# Values of shear modulus, maximum zone-centre phonon frequency without LO shift and elastic constant C11 for a set of crystals of space group P3m1

Here are 13 crystals of space group P3m1 with their shear modulus, maximum zone-centre phonon frequency without LO shift and elastic constant C11, calculated with PBE+D3(BJ) using GPAW 26.7.0.

```
crystal	shear modulus (GPa)	max. phonon at Γ, no LO shift (cm⁻¹)	C11 (GPa)
Be2PI	25.6	693.14	148
Hf2SeS3	27.9	325.74	138
Ti2SeS3	34.0	393.35	138
Zr2SeS3	27.9	337.21	131
RhAsI	20.7	226.40	115
TiAsCl	24.7	320.10	106
ZrPI	24.4	320.29	95
Ga3InSe2S2	18.8	329.65	90
In2SeS	16.5	274.92	70
MgCdPI	7.0	400.21	70
GaIn3Te2Se2	14.9	247.29	61
LaGaTe3	13.7	221.51	52
LaInTe3	10.9	178.73	48
```

On the whole, the elastic constant C11 rises with the maximum zone-centre phonon frequency without LO shift in this table. Against this, MgCdPI has a higher maximum zone-centre phonon frequency without LO shift than RhAsI (400.21 cm⁻¹ against 226.40 cm⁻¹), while its elastic constant C11 is lower: 70 GPa against 115 GPa. Averaged over the 3 crystals that contain phosphorus, the maximum zone-centre phonon frequency without LO shift comes to 471.21 cm⁻¹. For the rest it is 285.49 cm⁻¹.